# The volume per atom and density of crystals of space group P4/mmm

Calculated values of the volume per atom and density are given below for 10 crystals of space group P4/mmm. They were obtained with PBEsol, using Quantum ESPRESSO. Unlike the other quantities, the mean atomic mass follows from the formula and is not a calculated result.

```
crystal,volume per atom (Å³),density (g/cm³),mean atomic mass (u)
BaSr2Ti3O9,12.008,5.533,40
Mg2Cd2SO3,13.470,5.447,44
CoMoSi4,12.437,5.946,45
Al4Ni5Cu,11.517,6.703,46
BaSr2Ru3O9,12.180,6.905,51
Ba3ZrNb2O9,13.928,6.621,56
Ba2ZrSnO6,14.364,6.712,58
ZrHfSn2O6,13.882,7.215,60
AlRu2Si,12.585,8.484,64
TiWN2,9.626,11.200,65
```

No clear relation between the density and the volume per atom can be discerned in this table. The density of a crystal is the mean atomic mass divided by the volume per atom. With the mass in u and the volume in Å³, the quotient is multiplied by 1.6605 to obtain the density in g/cm³.